# Density, volume per atom and static permittivity of crystals that contain germanium

Here are 9 crystals that contain germanium. For each I give the density, volume per atom and static permittivity as I calculated them at the r2SCAN level with the unnamed plane-wave code.

| crystal | structure | density (g/cm³) | volume per atom (Å³) | static relative permittivity |
|---|---|---|---|---|
| Mg2SiGeN4 | I-4 | 3.832 | 11.1 | 8.56 |
| GeN2 | Pa-3 | 6.529 | 8.5 | 14.75 |
| Ge2Se3S | C2 | 4.208 | 27.2 | 8.96 |
| ZrGeO4 | I4_1/amd | 5.353 | 11.8 | 14.57 |
| TiGeN2O | Cc | 3.555 | 15.4 | 8.83 |
| Si9Ge3N16 | P1 | 3.777 | 10.9 | 8.02 |
| Zn2SiGeN4 | P2_1 | 5.251 | 11.4 | 9.34 |
| Ba2SiGeN4 | I-4 | 5.933 | 15.1 | 19.37 |
| Ge2SiN4 | P2_1/m | 4.666 | 11.7 | 8.70 |

As far as I can see, density and static permittivity tend to rise together here. I'd point out Mg2SiGeN4 and TiGeN2O as a counterexample. Mg2SiGeN4 has a density of 3.832 g/cm³ and TiGeN2O one of 3.555 g/cm³, while their static permittivities are 8.56 and 8.83, so the static permittivity of Mg2SiGeN4 is lower. Of all the crystals here, Ba2SiGeN4 has the highest static permittivity, 19.37, and Si9Ge3N16 the lowest static permittivity, 8.02. ZrGeO4 and Zn2SiGeN4 have nearly the same density (5.353 g/cm³ and 5.251 g/cm³), but their static permittivities differ clearly: 14.57 and 9.34.